Crystals of space group Cmmm and their calculated maximum atomic spin moment and formation energy

Calculated values of maximum atomic spin moment and formation energy are given below for 8 crystals of space group Cmmm. All were obtained with PBE using the unnamed code.

```
crystal     max. spin moment of an atom (μB)  formation energy (eV/atom)
MnFe2Ni9                                 3.3                     -0.1047
VTeO                                     1.5                     -1.1498
MnCrO4                                   2.2                     -1.7817
FeNi                                     2.7                     -0.0408
Ba2YCo4O8                                1.9                     -1.7645
FeNiCl4                                  3.4                     -0.6597
RbBaFe4As4                               0.6                     -0.4037
FeNiH4                                   1.9                      0.1565
```

The maximum atomic spin moment and the formation energy do not appear to be related in any clear way here. For the 4 crystals that contain nickel, the maximum atomic spin moment averages 2.8 μB, whereas the remaining crystals average 1.6 μB.